Point defects in crystals that contain arsenic, defect formation energy, outward shift of the neighbours, gap between filled and empty levels and maximum shift of a host atom

The table holds the defect formation energy, outward shift of the neighbours, gap between filled and empty levels and maximum shift of a host atom of 8 point defects in crystals that contain arsenic. All values are my own calculations with PBE, run in VASP.

| crystal | crystal structure | defect | defect formation energy (eV) | mean outward shift of neighbours (Å) | gap between filled and empty levels (eV) | max. shift of a host atom (Å) |
|---|---|---|---|---|---|---|
| GaInAsP | P3m1 | Ga-on-In antisite, cell of 36 atoms | -0.284 | -0.135 | 0.11 | 0.144 |
| Ga4AsP3 | P-43m | As vacancy, cell of 31 atoms | 3.275 | -0.224 | 0.00 | 0.224 |
| FeAs2 | Pnnm | Fe-on-As antisite, cell of 24 atoms | 3.274 | 0.008 | 0.18 | 0.100 |
| Ga2AsP | R3m | P-on-As antisite, cell of 28 atoms | -0.178 | -0.069 | 0.78 | 0.069 |
| AlInSbAs | P222_1 | Al vacancy, cell of 31 atoms | 2.590 | -0.282 | 0.00 | 0.500 |
| AlGaInAs3 | P3m1 | In-on-Ga antisite, cell of 24 atoms | 0.234 | 0.119 | 0.15 | 0.145 |
| GaIn3Sb2As2 | P-4m2 | In vacancy (next to 4 As), cell of 31 atoms | 2.808 | -0.303 | 0.00 | 0.313 |
| AlInAsP | Pm | Al vacancy (site 2 of 3), cell of 23 atoms | 3.933 | -0.259 | 0.00 | 0.500 |

The 5 crystals that contain indium have a mean gap between filled and empty levels of 0.05 eV, the others one of 0.32 eV. I see the gap between filled and empty levels and the maximum shift of a host atom moving in opposite directions in most cases: a crystal with a larger gap between filled and empty levels usually has a smaller maximum shift of a host atom. Compare the In-on-Ga antisite in AlGaInAs3 with the Ga-on-In antisite in GaInAsP: the first has the larger gap between filled and empty levels (0.15 eV against 0.11 eV) and still the larger maximum shift of a host atom (0.145 Å against 0.144 Å). These are neutral defects. Any atoms added or removed are exchanged with the pure elements.